This table gives lattice parameter c, Young's modulus and Debye temperature for 10 crystals of space group Imma that contain sulfur. They were computed in MACE 0.3.16 at the MACE-MPA-0 level.

```
crystal   c (Å)  Young's modulus (GPa)  elastic Debye temperature (K)
ZrSnS4    10.71                     57                         277.51
ScInFeS4  10.68                     68                         310.49
HfSnS4    10.68                     60                         252.39
MgZnGeS4  10.57                     53                         292.28
MgZnSiS4  10.49                     73                         374.03
TiCrAgS4  10.28                     71                         314.11
SnSO       9.34                     70                         295.43
CsAlSO     8.81                     65                         308.90
Sr3SiS     7.70                     22                         165.69
Ca3GeS     7.39                     34                         243.96
```

Across the table, the Young's modulus tends to be higher in crystals whose Debye temperature is higher. MgZnGeS4 and HfSnS4 go against this tendency. The Debye temperature of MgZnGeS4 is higher (292.28 K against 252.39 K), yet its Young's modulus is lower: 53 GPa against 60 GPa. MgZnSiS4 has the highest Young's modulus, 73 GPa, while Sr3SiS has the lowest, 22 GPa.